Here are the calculated minimum direct gaps of 17 crystals that contain cadmium. Method: PBE0@PBE, run in GPAW. All crystal structures had been relaxed with PBE before these calculations. Unlike the other columns, the mean atomic mass follows directly from the formula.

| crystal | structure | mean atomic mass (u) | minimum direct gap (eV) |
|---|---|---|---|
| CdS | P6_3mc | 72 | 2.63 |
| CdSi2SnO7 | C2 | 36 | 5.32 |
| MgZn2CdO4 | P-42m | 41 | 3.03 |
| MgCdSe2 | P3m1 | 74 | 2.81 |
| Cd2HgSeS2 | P3m1 | 95 | 1.60 |
| MgCdO2 | P3m1 | 42 | 2.85 |
| Zn3CdSeS3 | Cm | 60 | 3.19 |
| CaCdF4 | Pmmn | 38 | 7.03 |
| CdPbSeS | R3m | 108 | 2.63 |
| MgCdSe2 | R3m | 74 | 2.74 |
| CdS | zinc blende | 72 | 2.64 |
| ZnCd2Se2S | Imm2 | 80 | 2.22 |
| CdSn2O5 | Cmcm | 54 | 2.63 |
| Al2CdS4 | spinel | 42 | 4.18 |
| Cd2TeSe | P3m1 | 108 | 1.58 |
| MgCdS2 | R-3m | 50 | 3.21 |
| Tl2CdSnTe4 | I-42m | 144 | 1.66 |

CaCdF4 has the largest minimum direct gap, at 7.03 eV. Cd2TeSe has the smallest minimum direct gap, at 1.58 eV. Where the minimum direct gap is larger, the mean atomic mass is usually lower. The trend fails for MgCdSe2 (P3m1) and CdSn2O5. MgCdSe2 (P3m1) has the larger minimum direct gap of the two, 2.81 eV against 2.63 eV. Still, its mean atomic mass is higher, at 74 u against 54 u. The same holds for Zn3CdSeS3 and MgCdO2. Zn3CdSeS3 has a larger minimum direct gap than MgCdO2 (3.19 eV and 2.85 eV). Its mean atomic mass, however, is higher (60 u and 42 u).